Consider the 9 films with (110) faces in the table below, whose work function and density of states near the Fermi level have been obtained from optB88-vdW calculations run in VASP 6.6.1. Before these calculations, the structures were relaxed with PBEsol, a different method.

```
crystal        crystal structure                     film  work function (eV)  DOS within 0.2 eV of the Fermi level (states/eV per atom)
NiAuPd2(110)                   –   8 Å, Au at the surface               5.533                                                       1.34
AlWAs(110)                  I4mm                   11.6 Å               4.327                                                       0.61
CoSi2(110)                     –   9 Å, Si at the surface               5.071                                                       0.54
TiSiGe(110)                 F222                    6.3 Å               4.813                                                       0.48
TaC(110)               rock salt                    7.9 Å               4.360                                                       0.46
ZrN(110)               rock salt                   11.2 Å               3.245                                                       0.43
Be2GaNi3(110)                  –  11 Å, Ga at the surface               4.322                                                       0.39
HfTaC2(110)               P4/mmm                    4.5 Å               3.315                                                       0.31
Li2GaAu(110)               F-43m                    8.7 Å               4.056                                                       0.30
```

The work function is largest for NiAuPd2(110), at 5.533 eV, and smallest for ZrN(110), at 3.245 eV. There is a general tendency for the work function to be larger in crystals whose density of states near the Fermi level is higher, even if not every pair follows it. A case that runs against it is AlWAs(110), whose density of states near the Fermi level of 0.61 states/eV per atom exceeds the 0.48 states/eV per atom of TiSiGe(110), while its work function of 4.327 eV is smaller than the value for TiSiGe(110), 4.813 eV.